### Summary of density and formation energy for crystals that contain silver

All values in the table are calculated. They cover the density and formation energy of 13 crystals that contain silver and come from MS2 runs in GPAW 26.7.0.

```
crystal       structure  density (g/cm³)  formation energy (eV/atom)
CuAg            WC type             9.98                      0.1418
Cu2AgGe         Heusler             9.19                      0.0771
AgPd            WC type            11.40                     -0.0373
AgAu               R-3m            14.95                     -0.0480
AgI           rock salt             7.03                     -0.1952
Na2InAgP2         P-4m2             4.37                     -0.2688
AgBr          rock salt             6.51                     -0.2863
Ag3BrCl2          P-6m2             5.86                     -0.3238
Ag3Cl2F          I4/mmm             5.95                     -0.4981
LiAgO      half-Heusler             5.69                     -0.5695
LiAgS      half-Heusler             4.58                     -0.6513
AlGaAg2S4           I-4             4.26                     -0.6534
BaAgAs            P-6m2             6.42                     -0.7911
```

The highest density belongs to AgAu (14.95 g/cm³), the lowest density to AlGaAg2S4 (4.26 g/cm³). Crystals with a higher formation energy tend to have a higher density as well. Compare Na2InAgP2 and BaAgAs: -0.2688 eV/atom against -0.7911 eV/atom for the formation energy, but 4.37 g/cm³ against 6.42 g/cm³ for the density, so the density of Na2InAgP2 is lower despite its higher formation energy.